**Mean nearest-neighbour distance and density of crystals of space group Pm-3m**

Using UPET with PET-OMat-S, we calculated the mean nearest-neighbour distance and density for 18 crystals of space group Pm-3m. The table shows what came out. Unlike the other columns, the mean atomic mass is not calculated here but taken from the formula.

```
crystal   mean nearest-neighbour distance (Å)  density (g/cm³)  mean atomic mass (u)
Ir4C                                    2.205            19.21                156.18
YPt3B                                   2.348            13.95                136.99
In                                      3.118             6.29                114.82
Pd4C                                    2.232            10.37                 87.54
Hf3VN4                                  2.236            11.93                 80.31
SrEu3O4                                 2.557             7.54                 75.94
Mg3PbSe4                                2.875             5.21                 74.50
Sc3TlB                                  2.540             5.63                 70.01
Al4Sb3As                                2.829             5.03                 68.52
Al8NiAg7                                2.687             6.69                 64.35
Y4P3N                                   2.759             4.57                 57.82
LaY3N4                                  2.509             6.07                 57.71
Sc4As3P                                 2.724             4.47                 54.45
Mn3ZnN                                  2.057             7.40                 48.84
AlCo3C                                  2.013             6.97                 43.16
Ti3GaN4                                 2.136             5.73                 33.67
Li8Se3S                                 2.536             2.59                 27.04
Li8TeS3                                 2.538             2.24                 23.28
```

Crystals with a higher mean atomic mass mostly have a higher density as well. Not every pair fits. Mg3PbSe4 has a mean atomic mass of 74.50 u and Mn3ZnN one of 48.84 u, so the mean atomic mass of Mg3PbSe4 is higher, but the density of Mg3PbSe4 is lower: 5.21 g/cm³, compared with 7.40 g/cm³ for Mn3ZnN. Although the atoms of Mg3PbSe4 are heavier, it is the less dense of the two because they take up more room, with a volume per atom of 23.76 Å³ against 10.96 Å³ for Mn3ZnN. Density is the mean atomic mass divided by the volume per atom, so the extra room outweighs the extra mass. Ir4C has the highest density here, 19.21 g/cm³, while Li8TeS3 has the lowest density, 2.24 g/cm³.